Fermi velocity and density of states near the Fermi level of crystals of space group P3m1

Values: Fermi velocity and density of states near the Fermi level of 12 crystals of space group P3m1, obtained from PBEsol calculations run in Quantum ESPRESSO 7.5. Structures: relaxed with PBE before these calculations. The mean atomic mass is not a calculated result but follows from the formula.

| crystal | mean Fermi velocity (×10⁵ m/s) | mean atomic mass (u) | DOS within 0.2 eV of the Fermi level (states/eV per atom) |
|---|---|---|---|
| TiVC | 2.09 | 36.94 | 1.1 |
| TiNbC | 2.52 | 50.93 | 1.0 |
| RuMoN2 | 2.08 | 56.26 | 0.8 |
| ZrNbC | 2.71 | 65.38 | 1.0 |
| Si3Pb | 3.91 | 72.86 | 0.2 |
| CoNiRu | 2.92 | 72.90 | 1.4 |
| TaNbN2 | 3.29 | 75.47 | 0.3 |
| RuWN2 | 3.55 | 78.23 | 0.6 |
| TaVC | 2.56 | 81.30 | 0.4 |
| ZnInNiSb | 7.67 | 90.16 | 0.4 |
| CuAg2Sn | 10.50 | 99.50 | 0.3 |
| HgMoSbN | 4.57 | 108.08 | 0.5 |

The Fermi velocity is highest for CuAg2Sn, at 10.50 ×10⁵ m/s, and lowest for RuMoN2, at 2.08 ×10⁵ m/s. Broadly, mean atomic mass and Fermi velocity rise together, so a higher mean atomic mass usually means a higher Fermi velocity. The trend fails for TaVC against Si3Pb. With the higher mean atomic mass (81.30 u against 72.86 u), TaVC has the lower Fermi velocity (2.56 ×10⁵ m/s against 3.91 ×10⁵ m/s). Mean Fermi velocity: 2.47 ×10⁵ m/s for the 4 crystals that contain carbon, 4.81 ×10⁵ m/s for the rest.